**Computed formation energy and mean nearest-neighbour distance for crystals of four elements**

The table lists the formation energy and mean nearest-neighbour distance of 8 crystals of four elements, calculated with PET-OMat-S in UPET 0.3.1. Unlike the other columns, the mean atomic mass does not come from the calculations but from the formula.

| crystal | structure | formation energy (eV/atom) | mean nearest-neighbour distance (Å) | mean atomic mass (u) |
|---|---|---|---|---|
| Y8Bi3SbS6 | P-6m2 | -1.425 | 2.8353 | 91.8 |
| Zr2TaCo2Si3 | Cmc2_1 | -0.795 | 2.4318 | 70.7 |
| Al5InAs3P3 | Cm | -0.486 | 2.4220 | 47.3 |
| ZrNbV2Si4 | Pmm2 | -0.357 | 2.5359 | 49.8 |
| FeAg2SnS4 | Fmm2 | -0.254 | 2.3831 | 64.8 |
| CdAuPdPt | P2/m | -0.199 | 2.8586 | 152.7 |
| SiGe2Sn3N8 | Pm | -0.030 | 1.8773 | 45.8 |
| AlIn7Sb5N3 | P3m1 | 0.205 | 2.4606 | 92.6 |

Crystals with a larger mean nearest-neighbour distance tend to have a higher mean atomic mass as well. ZrNbV2Si4 and Zr2TaCo2Si3 do not follow this: ZrNbV2Si4 has the larger mean nearest-neighbour distance (2.5359 Å against 2.4318 Å), but its mean atomic mass is lower (49.8 u against 70.7 u). Y8Bi3SbS6 and CdAuPdPt are close in mean nearest-neighbour distance, at 2.8353 Å and 2.8586 Å, yet their mean atomic mass differs markedly, 91.8 u for Y8Bi3SbS6 and 152.7 u for CdAuPdPt.